Calculated effective electron mass and band gap of crystals of three elements

This table summarizes effective electron mass and band gap of 8 crystals of three elements, as computed at the PBEsol+D3 level with PySCF 2.15.1. The structures used here come from relaxations with PBE. Unlike the other columns, the mean atomic mass comes from the formula alone.

| crystal | structure | electron mass (mₑ) | mean atomic mass (u) | band gap (eV) |
|---|---|---|---|---|
| ZnSnCl6 | R-3 | 0.47 | 50 | 1.551 |
| Cs5AgS3 | P-62m | 0.35 | 97 | 0.877 |
| ZnGeCl6 | R-3 | 0.49 | 44 | 1.292 |
| ZnSiCl6 | R-3 | 0.50 | 38 | 2.038 |
| SiGe5N8 | R-3m | 0.38 | 36 | 1.996 |
| ZnPbCl6 | R-3 | 0.49 | 61 | 0.666 |
| Si3Ge3N8 | R-3m | 0.32 | 30 | 1.524 |
| Al3As2P | P3m1 | 0.35 | 44 | 1.341 |

- Where the mean atomic mass is higher, the band gap is usually smaller.
- Compared with Si3Ge3N8, ZnSiCl6 has a higher mean atomic mass (38 u versus 30 u) and yet a larger band gap (2.038 eV versus 1.524 eV).
- On average, band gap is 1.853 eV for the 3 crystals that contain silicon and 1.145 eV for the rest.
- Replacing one element by its heavier group neighbour shifts band gap without a consistent direction: ZnSiCl6 2.038 eV, ZnGeCl6 1.292 eV, ZnSnCl6 1.551 eV, ZnPbCl6 0.666 eV.
- We find the smallest band gap for ZnPbCl6, 0.666 eV, and the largest for ZnSiCl6, 2.038 eV.